## Maximum gap near the Fermi level and maximum atomic spin moment of point defects in crystals that contain nitrogen

For each of 9 point defects in crystals that contain nitrogen, the table gives the maximum gap near the Fermi level and maximum atomic spin moment as calculated with r2SCANh in VASP. The crystal structures had been relaxed beforehand with PBEsol.

| crystal | crystal structure | defect | max. gap near the Fermi level (eV) | max. spin moment of an atom (μB) |
|---|---|---|---|---|
| GaAlN2 | R3m | Pb-doped, cell of 28 atoms | 1.8 | 0.2 |
| AlB2N3 | P3m1 | 25% Si | 2.6 | 0.1 |
| B2PN | Cm | P vacancy (site 2 of 3), cell of 35 atoms | 1.2 | 0.3 |
| Ge3N4 | Fd-3m | 16.7% In | 2.0 | 0.2 |
| Al3InN4 | P-43m | In vacancy, cell of 31 atoms | 1.4 | 0.5 |
| GaAl3N4 | P3m1 | N interstitial, +3% biaxial strain in the (0001) plane, cell of 33 atoms | 1.9 | 0.3 |
| Si3N4 | I-43d | 8.33% In | 4.6 | 0.1 |
| NaLi3H8N4 | I-4 | Li vacancy (6-fold site), cell of 31 atoms | 1.8 | 0.4 |
| AlN | wurtzite | 6.25% Pb, +1% biaxial strain in the (0001) plane | 2.3 | 0.2 |

As a tendency, a larger maximum gap near the Fermi level goes with a smaller maximum atomic spin moment. Compare the N interstitial in GaAl3N4 with Pb-doped GaAlN2: the maximum gap near the Fermi level is 1.9 eV against 1.8 eV, so larger for the N interstitial in GaAl3N4, while the maximum atomic spin moment of the N interstitial in GaAl3N4 is larger, 0.3 μB against 0.2 μB. The largest maximum gap near the Fermi level belongs to Si3N4 with 8.33% In and the smallest maximum gap near the Fermi level to the P vacancy in B2PN.